**Change in volume per atom and density of states near the Fermi level for a set of point defects in crystals that contain niobium**

Calculated change in volume per atom and density of states near the Fermi level are given for 12 point defects in crystals that contain niobium, using LDA as implemented in VASP 6.6.1.

| crystal | crystal structure | defect | change in volume (%) | DOS within 0.4 eV of the Fermi level (states/eV per atom) |
|---|---|---|---|---|
| TiNbCo4 | F-43m | Au-doped, cell of 24 atoms | 3.12 | 1.34 |
| Nb2W2Mo | I4/mmm | 10% Hf | 0.51 | 0.55 |
| ZrNbCN | R3m | 25% S | 6.28 | 0.24 |
| Nb6C5 | C2/m | 6.67% B | 0.48 | 0.31 |
| Nb2Cr2CN | P4mm | Co-doped, cell of 24 atoms | -0.20 | 0.57 |
| BaSrNb2O6 | P4/mmm | 8.33% F | 1.20 | 0.25 |
| Nb4AlRuC2 | P-3m1 | 8.33% B | 0.27 | 0.49 |
| Nb | bcc | 6.25% Mn | -2.76 | 1.14 |
| TaNbAsP | Imm2 | 11.1% Ti | -0.25 | 0.25 |
| TaNb3Co8 | P-4m2 | Ti-doped, cell of 24 atoms | -0.59 | 1.42 |
| BaNbO3 | P6_3/mmc | La-doped, cell of 30 atoms | -0.91 | 0.23 |
| TaNb2C3 | Immm | Bi-doped, +2% biaxial strain in the (001) plane, cell of 30 atoms | 1.37 | 0.30 |

With 6.28 %, the change in volume per atom of ZrNbCN with 25% S is the largest in the set. At the other end, Nb with 6.25% Mn has -2.76 %. Within this table, density of states near the Fermi level gives little indication of change in volume per atom.